This table gives calculated values of the band gap and volume per atom for 11 crystals of 5 elements. All calculations were carried out with LDA in VASP 6.6.1.

| crystal | band gap (eV) | volume per atom (Å³) |
|---|---|---|
| LaLuScAlO6 (R3) | 4.6 | 11.370 |
| YNbSiGeO8 (I-4m2) | 3.0 | 11.187 |
| ZrHfIn4Si2O14 (Cm) | 2.8 | 13.213 |
| NaCaHfNbO6 (F-43m) | 2.5 | 12.572 |
| Al3Ga5SbAs4N3 (P3m1) | 0.0 | 18.148 |
| TaNbCr2Al2C2 (P3m1) | 0.0 | 12.351 |
| Cr2Au6BrClO8 (P4mm) | 0.0 | 16.990 |
| Al3Ga5Sb4AsN3 (P3m1) | 0.0 | 20.116 |
| Al2In8SbAs3P6 (Pm) | 0.0 | 25.490 |
| ZrHfCo4Si2Ge2 (Amm2) | 0.0 | 13.327 |
| ZnHg3Te2SeS (Cm) | 0.0 | 28.104 |

The volume per atom ranges from 11.187 Å³ for YNbSiGeO8 to 28.104 Å³ for ZnHg3Te2SeS. There is a general tendency for the volume per atom to fall as the band gap rises: a larger band gap mostly goes with a smaller volume per atom. The trend does not hold everywhere. Compare ZrHfIn4Si2O14 and TaNbCr2Al2C2, with a band gap of 2.8 eV and 0.0 eV respectively. Although ZrHfIn4Si2O14 has the larger band gap, its volume per atom of 13.213 Å³ is larger than the 12.351 Å³ found for TaNbCr2Al2C2. Of the crystals in the table, 5 contain oxygen. Their mean volume per atom is 13.066 Å³, whereas that of the rest is 19.589 Å³.